# Elemental crystals: calculated volume per atom and density

The table lists the volume per atom and density of 10 elemental crystals, as calculated with PBEsol+D3(BJ) in GPAW 26.7.0.

```
crystal,volume per atom (Å³),density (g/cm³)
Cu (fcc),10.94,9.64
Ti (P6/mmm),15.58,5.10
Ti (fcc),15.71,5.06
Al (hcp),15.74,2.85
Ta (hcp),17.58,17.09
Se (P3_121),22.32,5.88
Sc (hcp),22.46,3.32
Sn (I4_1/amd),25.53,7.72
Sb (Pm-3m),27.60,7.33
Pb (bcc),27.99,12.29
```

The largest volume per atom in the table is found for Pb (27.99 Å³), the smallest for Cu (10.94 Å³). No consistent trend of the volume per atom with the density could be identified in the table. It is used throughout that the density is the ratio of the mean atomic mass to the volume per atom. With these quantities in u and Å³, the ratio is converted to g/cm³ by a factor of 1.6605.